## Calculated band gap and effective hole mass of crystals that contain oxygen

The band gap and effective hole mass in this table rest on calculations with r2SCAN in VASP and cover 10 crystals that contain oxygen. The mean atomic mass listed here derives from the formula and needs no calculation.

| crystal | structure | mean atomic mass (u) | band gap (eV) | hole mass (mₑ) |
|---|---|---|---|---|
| Zr2HfTiO8 | Cm | 44.7 | 3.3 | 3.4 |
| La3Y3Nb2O14 | C2 | 49.7 | 3.3 | 1.8 |
| Hf2SiGeO8 | I-4 | 48.8 | 5.1 | 1.5 |
| SrCaHf2O6 | Cmmm | 58.1 | 4.2 | 1.2 |
| Ta2SbAsO8 | P1 | 57.2 | 2.8 | 1.2 |
| Bi2O3 | R-3c | 93.2 | 2.5 | 1.2 |
| Ba3In2O6 | I4/mmm | 67.1 | 1.3 | 0.9 |
| Ca2TaBiO6 | C2/m | 56.6 | 2.7 | 0.6 |
| Sr2TaBiO6 | R-3 | 66.1 | 2.8 | 0.5 |
| Ca8Bi3SbO2 | Amm2 | 78.7 | 1.2 | 0.2 |

Hf2SiGeO8 shows the largest band gap in the table, at 5.1 eV, while Ca8Bi3SbO2 shows the smallest band gap, at 1.2 eV. In most pairs of crystals, the one with the larger band gap has the lower mean atomic mass. Against the trend, the mean atomic mass of SrCaHf2O6 is higher than that of Ca2TaBiO6, 58.1 u against 56.6 u, although its band gap is larger, 4.2 eV against 2.7 eV. Among the crystals that contain hafnium, 3 in number, the band gap averages 4.2 eV. Among the rest it averages 2.4 eV.